Table: minimum direct gap and ionisation energy for films that contain nitrogen

Below are calculated minimum direct gap and ionisation energy for 11 films that contain nitrogen. The method throughout is LDA, and the code is SIESTA 5.4.2. We did not relax the structures again here. They come from an earlier relaxation with PBE.

\begin{tabular}{lrrrr}
\hline
crystal & crystal structure & film & minimum direct gap (eV) & ionisation energy (eV) \\
\hline
GaN(110) & zinc blende & 11.3 Å & 1.485 & 5.99 \\
Sc3AlN4(11-20) & R-3m & 7.8 Å & 0.204 & 3.37 \\
AlGaAsN(11-20) & R3m & 5.3 Å & 0.506 & 4.94 \\
MgGeN2(100) & Pna2\_1 & 5.6 Å & 1.537 & 5.07 \\
AlBN2(11-20) & R3m & 7.2 Å & 2.187 & 5.10 \\
ScAlN2(110) & P4/mmm & 8.7 Å & 1.269 & 3.85 \\
ZnGeN2(11-20) & R3m & 4.8 Å & 0.752 & 5.83 \\
GaAlN2(11-20) & P3m1 & 9.5 Å & 2.268 & 6.04 \\
Sc4AlN5(110) & I4/mmm & 4.5 Å & 0.677 & 3.61 \\
ZnSiN2(11-20) & R3m & 6.2 Å & 1.572 & 5.84 \\
ScGaN2(11-20) & P3m1 & 5.1 Å & 1.423 & 4.39 \\
\hline
\end{tabular}

The minimum direct gap ranges from 0.204 eV for Sc3AlN4(11-20) up to 2.268 eV for GaAlN2(11-20). If you sort by ionisation energy, you will see the minimum direct gap climb along with it for most of the crystals, though not for every one. Take GaN(110) (ionisation energy 5.99 eV, minimum direct gap 1.485 eV) and AlBN2(11-20) (ionisation energy 5.10 eV, minimum direct gap 2.187 eV). The first has the higher ionisation energy, but its minimum direct gap is smaller, which goes against the trend. Another case is AlGaAsN(11-20) against ScAlN2(110). With 4.94 eV, AlGaAsN(11-20) has a higher ionisation energy than ScAlN2(110) with 3.85 eV, and still the minimum direct gap of AlGaAsN(11-20), 0.506 eV, is smaller than that of ScAlN2(110), 1.269 eV. Averaged over the 4 crystals that contain scandium, the minimum direct gap is 0.893 eV, compared with 1.472 eV for the remaining ones.